Given: the transverse speed of sound and volume per atom of 9 crystals that contain tantalum, as calculated with SevenNet-l3i5 in SevenNet.

```
crystal,structure,transverse speed of sound (km/s),volume per atom (Å³)
TaNb2C3,I4/mmm,4.1,11.372
KLiTa2O6,Cmmm,3.9,12.708
YTaO4,Cmmm,3.3,13.659
Ta3Si2Ge4,C222,2.7,15.911
Sc2TaNbRu4,P4/mmm,2.3,16.196
Rb3KTa4O12,Cm,2.1,17.055
TaIr2MoSi2,Pmc2_1,2.1,14.723
TaCuAg2Te4,P-42m,1.2,32.506
Cs2TaCl6,Fm-3m,0.9,33.748
```

Where the volume per atom is larger, the transverse speed of sound tends to be lower. Sc2TaNbRu4 and TaIr2MoSi2 go against it. Although the volume per atom of Sc2TaNbRu4 (16.196 Å³) is larger than that of TaIr2MoSi2 (14.723 Å³), its transverse speed of sound (2.3 km/s) is higher than the 2.1 km/s of TaIr2MoSi2. Of these, TaNb2C3 has the highest transverse speed of sound (4.1 km/s) and Cs2TaCl6 the lowest transverse speed of sound (0.9 km/s).